What the table holds is the gap between filled and empty levels and maximum atomic spin moment of 6 point defects in crystals that contain arsenic, and every value comes from an mBJ calculation run in VASP 6.6.1. One thing to keep in mind is that the structures were relaxed beforehand with a different method, r2SCAN.

```
crystal   crystal structure                                                defect  gap between filled and empty levels (eV)  max. spin moment of an atom (μB)
Ca2AsI                 P3m1                                              11.1% Sn                                      0.93                             0.435
MgSnAsP          I2_12_12_1                            Ge-doped, cell of 32 atoms                                      0.61                             0.334
YAsO4                I4_1/a                            Hf-doped, cell of 24 atoms                                      1.92                             0.332
Na3AsSe3                R3c                            Sn-doped, cell of 28 atoms                                      0.83                             0.319
AlInAs2                 R3m  As vacancy (next to 3 Al and 1 In), cell of 27 atoms                                      0.00                             0.042
GaInAs2                 R3m                   As-on-In antisite, cell of 28 atoms                                      0.17                             0.000
```

Most of the time, the crystal with the larger gap between filled and empty levels is also the one with the larger maximum atomic spin moment. Not every pair fits. With 1.92 eV, Hf-doped YAsO4 has a larger gap between filled and empty levels than Ca2AsI with 11.1% Sn (0.93 eV), and still its maximum atomic spin moment of 0.332 μB is smaller than that of Ca2AsI with 11.1% Sn, 0.435 μB.